The numbers below are calculated, not measured. They give density and mean nearest-neighbour distance for 11 crystals that contain fluorine, from SevenNet-0 runs in SevenNet. The mean atomic mass follows from the formula alone. The calculations don't give it.

```
crystal,mean atomic mass (u),density (g/cm³),mean nearest-neighbour distance (Å)
CsF (rock salt),76.0,4.402,3.0599
Rb2TeBrF6 (Fm-3m),49.2,3.365,2.4261
ScTaN2F2 (P-4m2),48.7,7.076,2.0139
RhF3 (R-3c),40.0,5.098,2.0112
K2FeAgF6 (Fm-3m),35.6,3.554,2.2306
TiF2 (fluorite),28.6,4.068,2.2495
Ca4OF6 (P4_2/nmc),26.4,2.934,2.3086
Li2AgF6 (P-42_1m),26.2,3.484,1.9557
AlFeF5 (Immm),25.4,3.434,1.8393
Li2ClF (P3m1),17.1,1.804,2.0265
LiHF2 (R-3m),11.5,2.135,1.3757
```

LiHF2 has the smallest mean nearest-neighbour distance here, 1.3757 Å. At the other end is CsF, with 3.0599 Å. There is a rough trend. A larger mean nearest-neighbour distance mostly comes with a higher mean atomic mass. The trend breaks for Ca4OF6 and ScTaN2F2. Their mean nearest-neighbour distances are 2.3086 Å and 2.0139 Å, their mean atomic masses 26.4 u and 48.7 u. So Ca4OF6 has the larger mean nearest-neighbour distance but a lower mean atomic mass.